Computed Fermi velocity and mean nearest-neighbour distance for crystals of space group R3m that contain nitrogen

The table below lists the Fermi velocity and mean nearest-neighbour distance of 16 crystals of space group R3m that contain nitrogen, calculated with r2SCAN in VASP.

```
crystal  mean Fermi velocity (×10⁵ m/s)  mean nearest-neighbour distance (Å)
InBAsN                            10.09                                 1.97
TiRuCN                             2.76                                 2.01
VWCN                               4.65                                 2.07
ZrHfN2                             6.59                                 2.11
TiWCN                              6.46                                 2.13
TaWCN                              7.05                                 2.14
WMoN                               4.00                                 2.16
ZrVCN                              4.07                                 2.16
TiTaCN                             6.72                                 2.16
HfMoCN                             5.35                                 2.19
NbVSiN                             3.07                                 2.20
HfTiCN                             6.82                                 2.20
ZrTiCN                             6.82                                 2.21
HfNbCN                             6.80                                 2.24
ZrNbCN                             6.70                                 2.25
In2AsN                             3.76                                 2.32
```

The Fermi velocity does not follow the mean nearest-neighbour distance in any clear way here. A similar mean nearest-neighbour distance does not mean a similar Fermi velocity. NbVSiN and ZrTiCN have a mean nearest-neighbour distance of 2.20 Å and 2.21 Å, but a Fermi velocity of 3.07 ×10⁵ m/s and 6.82 ×10⁵ m/s.